**Calculated defect formation energy and gap between filled and empty levels of point defects in crystals that contain tungsten**

For 6 point defects in crystals that contain tungsten, the defect formation energy and gap between filled and empty levels were calculated in VASP at the PBE level and are listed in the table.

| crystal | crystal structure | defect | defect formation energy (eV) | gap between filled and empty levels (eV) |
|---|---|---|---|---|
| Ba2MgWO6 | Fm-3m | H interstitial, cell of 31 atoms | 1.659 | 0.000 |
| Li2HfWO6 | R3 | Li interstitial, cell of 41 atoms | -0.642 | 0.000 |
| CaWO4 | I4_1/a | Ca vacancy, cell of 23 atoms | 10.709 | 0.000 |
| Li2TiWO6 | R3 | Li-on-Ti antisite, cell of 40 atoms | 9.673 | 0.297 |
| WO3 | P4/nmm | H interstitial, cell of 33 atoms | 2.458 | 0.333 |
| WMoS4 | – | S-on-Mo antisite, sheet, cell of 36 atoms | 6.212 | 0.410 |

No clear trend connects the gap between filled and empty levels with the defect formation energy here.

Defect energies are given for neutral defects, with atoms exchanged with the pure elements.